We begin with a table of 15 point defects in crystals that contain oxygen and their maximum atomic spin moment and maximum gap near the Fermi level. The values come from calculations with HSE06, carried out in the unnamed plane-wave code. These calculations start from structures that had been relaxed with r2SCAN, not with the method used for the values themselves.

| crystal | crystal structure | defect | max. spin moment of an atom (μB) | max. gap near the Fermi level (eV) |
|---|---|---|---|---|
| LuVO4 | I4_1/amd | V vacancy, cell of 35 atoms | 1.1 | 1.4 |
| GeSn3O8 | C2/m | V-doped, cell of 48 atoms | 0.8 | 3.1 |
| SrO2 | Cmcm | K-doped, cell of 36 atoms | 0.3 | 3.8 |
| Ni2SiO4 | spinel | Se-doped, cell of 28 atoms | 1.8 | 2.5 |
| TaInO4 | P2/c | 3.12% P | 0.5 | 2.1 |
| MgBe3O4 | I-42m | Cu-doped, cell of 64 atoms | 0.7 | 3.5 |
| Sr4SnO6 | R-3c | Sr vacancy (6-fold site), cell of 43 atoms | 0.2 | 4.2 |
| ZnO | R3m | Zn vacancy (site 1 of 4), cell of 31 atoms | 0.5 | 1.7 |
| Sr3V2O8 | R-3m | Sc-doped, cell of 52 atoms | 0.1 | 4.6 |
| ThO2 | fluorite | F-doped, cell of 24 atoms | 0.0 | 5.6 |
| ZrO2 | Pca2_1 | 12.5% Ca | 0.5 | 3.5 |
| CaWO4 | I4_1/a | Sc-doped, cell of 48 atoms | 0.2 | 4.6 |
| Mg2HfGeO6 | R3 | Al-doped, cell of 40 atoms | 0.2 | 5.3 |
| Ta2O5 | Cmmm | C-doped, cell of 28 atoms | 1.1 | 2.1 |
| Al5HO8 | P6_3mc | Zn-doped, cell of 28 atoms | 0.3 | 5.3 |

The maximum atomic spin moment and the maximum gap near the Fermi level tend to move in opposite directions: where the maximum atomic spin moment is larger, the maximum gap near the Fermi level is mostly smaller. An exception is V-doped GeSn3O8. Its maximum atomic spin moment (0.8 μB) is larger than that of the Zn vacancy in ZnO (0.5 μB), while its maximum gap near the Fermi level (3.1 eV) is larger than that of the Zn vacancy in ZnO (1.7 eV).